# Films that contain oxygen: mean nearest-neighbour distance, band gap and ionisation energy

Here are 9 films that contain oxygen with their mean nearest-neighbour distance, band gap and ionisation energy. The values come from r2SCAN calculations run in VASP 6.6.1.

| crystal | crystal structure | film | mean nearest-neighbour distance (Å) | band gap (eV) | ionisation energy (eV) |
|---|---|---|---|---|---|
| BeO(001) | P4_2/mnm | 5.4 Å | 1.551 | 6.1 | 7.4 |
| BaO2(110) | I4/mmm | 13.3 Å | 1.889 | 2.8 | 3.4 |
| LaCuO2(11-20) | R-3m | 3.9 Å | 1.896 | 2.7 | 4.2 |
| YNbO4(001) | P2/c | 10.5 Å | 1.944 | 3.9 | 7.5 |
| HfO2(001) | Pbca | 15.1 Å | 2.052 | 3.8 | 7.5 |
| MgO(001) | rock salt | 10.5 Å | 2.091 | 4.3 | 5.4 |
| MoO2(111) | – | 8 Å, O at the surface | 2.110 | 1.1 | 5.3 |
| CdO(110) | zinc blende | 10.8 Å | 2.159 | 0.7 | 5.8 |
| BaCeO3(001) | Pnma | 12.4 Å | 2.288 | 2.3 | 5.3 |

The largest mean nearest-neighbour distance belongs to BaCeO3(001) (2.288 Å), the smallest to BeO(001) (1.551 Å). On the whole, band gap goes down as mean nearest-neighbour distance goes up: where the mean nearest-neighbour distance is larger, the band gap tends to be smaller. This does not hold for MgO(001) and BaO2(110), though: the mean nearest-neighbour distance of MgO(001) is larger (2.091 Å compared with 1.889 Å), yet its band gap is larger than that of BaO2(110) (4.3 eV compared with 2.8 eV). The mean nearest-neighbour distance hardly differs between MgO(001) (2.091 Å) and MoO2(111) (2.110 Å), yet the band gap does: 4.3 eV against 1.1 eV.